The table below lists the band gap and effective hole mass of 7 crystals that contain carbon, which I calculated with TASK in VASP 6.6.1. I did not relax the structures in this step. They had been relaxed with HSE06+D3 beforehand. Mean atomic masses are taken from the formulas, not from the calculations.

```
crystal,structure,band gap (eV),mean atomic mass (u),hole mass (mₑ)
Te2C,P4_2/mnm,1.827,89,0.78
SeCO,R3m,5.308,36,3.41
CSO,R3m,6.069,20,5.14
CO2,Cmce,9.152,15,3.60
H4CSN2,Pmc2_1,4.519,10,1.88
H4CN2O,Pnma,6.839,8,2.83
H4CN2O,P-42_1m,7.163,8,5.60
```

I find the largest band gap for CO2, 9.152 eV, and the smallest band gap for Te2C, 1.827 eV. I see a tendency for the band gap to follow the effective hole mass: where the effective hole mass is larger, the band gap is mostly larger too. Not every crystal fits. Compared with H4CN2O (Pnma), SeCO has a larger effective hole mass (3.41 mₑ versus 2.83 mₑ) but a smaller band gap (5.308 eV versus 6.839 eV).